Calculations with PET-OMAD-S in UPET provided the elastic constant C11, elastic constant C12, elastic constant C44 and density of 6 crystals that contain phosphorus, which are summarized in the table below.

\begin{tabular}{lrrrrr}
\hline
crystal & structure & C11 (GPa) & C12 (GPa) & C44 (GPa) & density (g/cm³) \\
\hline
AlGaBP3 & P3m1 & 164 & 56.4 & 48.5 & 3.2 \\
ZnSiAsP & P3m1 & 130 & 56.2 & 32.5 & 4.1 \\
Ga2InP3 & I-4m2 & 129 & 31.2 & 47.6 & 4.4 \\
Zn3Cu3P4 & P-43m & 131 & 79.7 & 33.7 & 5.2 \\
SrRh2P2 & I4/mmm & 181 & 83.3 & 21.0 & 6.6 \\
TaWPC & P3m1 & 213 & 229.6 & 25.5 & 10.7 \\
\hline
\end{tabular}

Among these crystals, TaWPC has the highest density (10.7 g/cm³), while AlGaBP3 has the lowest (3.2 g/cm³). The elastic constant C12 and the density tend to rise together: a higher elastic constant C12 usually comes with a higher density. Not every pair follows the rule. For AlGaBP3 the elastic constant C12 is 56.4 GPa and for Ga2InP3 it is 31.2 GPa, yet the density of AlGaBP3 (3.2 g/cm³) is lower than that of Ga2InP3 (4.4 g/cm³).